## Table of elastic constant C13, longitudinal speed of sound and transverse speed of sound for crystals that contain scandium

The table lists 7 crystals that contain scandium with their elastic constant C13, longitudinal speed of sound and transverse speed of sound. Every value comes from my PET-OMAD-S+D3(BJ) calculations in UPET.

```
crystal     structure  C13 (GPa)  longitudinal speed of sound (km/s)  transverse speed of sound (km/s)
YSc2N3          P-3m1         96                                8.88                             5.502
YSc2N3         I4/mmm         78                                8.82                             5.487
Sc2Al3InN6      P-3m1         96                                9.12                             5.435
YScAlN3          P3m1         95                                8.56                             5.041
ScAl2GaN4       P-42m        153                                8.29                             4.251
YScGaN3          P3m1         99                                7.20                             3.828
Sc2AlInN4        P3m1        131                                6.71                             3.041
```

I see a general trend: a higher elastic constant C13 usually comes with a lower transverse speed of sound. YSc2N3 (P-3m1) and YScAlN3 don't fit the trend. Although YSc2N3 (P-3m1) has the higher elastic constant C13 (96 GPa versus 95 GPa), its transverse speed of sound is higher: 5.502 km/s against 5.041 km/s.

The spread in elastic constant C13 is set by ScAl2GaN4, at 153 GPa, and YSc2N3 (I4/mmm), at 78 GPa. Split by whether they contain yttrium, the crystals give mean elastic constants C13 of 92 GPa (those 4) and 127 GPa (the rest). I should add that these calculations say nothing about whether every one of these crystals can be made. Some are known only on paper.